Listed here are 7 point defects in crystals that contain arsenic together with their maximum shift of a host atom, outward shift of the neighbours, defect formation energy and maximum gap near the Fermi level, each calculated with PBE in the unnamed plane-wave code.

```
crystal    crystal structure                                      defect  max. shift of a host atom (Å)  mean outward shift of neighbours (Å)  defect formation energy (eV)  max. gap near the Fermi level (eV)
Tl3AsSe2S                 Cm          S-on-Se antisite, cell of 28 atoms                           0.09                                -0.088                         0.003                                1.01
K2GeAs2                 Ibam                 K vacancy, cell of 29 atoms                           0.37                                 0.024                         1.784                                0.92
Al5GaAs6                Pmm2  Al vacancy (site 2 of 3), cell of 23 atoms                           0.24                                -0.121                         3.746                                0.88
CuAsH2O4              Pna2_1   O vacancy (site 1 of 4), cell of 31 atoms                           1.02                                -0.239                         1.193                                0.86
In6AsP5                 C222   P vacancy (site 3 of 3), cell of 23 atoms                           0.45                                -0.112                         2.372                                0.34
AgBiAsI                  R3m          I-on-Bi antisite, cell of 28 atoms                           0.86                                 0.313                         0.537                                0.21
In4Sb3As               P-43m                As vacancy, cell of 31 atoms                           0.68                                 0.054                         2.244                                0.20
```

The maximum shift of a host atom and the maximum gap near the Fermi level tend to move in opposite directions: where the maximum shift of a host atom is larger, the maximum gap near the Fermi level is mostly smaller. The O vacancy in CuAsH2O4 and the As vacancy in In4Sb3As run against this tendency. The O vacancy in CuAsH2O4 has the larger maximum shift of a host atom of the two (1.02 Å against 0.68 Å), yet its maximum gap near the Fermi level is larger (0.86 eV against 0.20 eV). The S-on-Se antisite in Tl3AsSe2S shows the largest maximum gap near the Fermi level, 1.01 eV, whereas the As vacancy in In4Sb3As shows the smallest, 0.20 eV.

Only neutral defects are considered, and the pure elements serve as the reservoir for the atoms exchanged.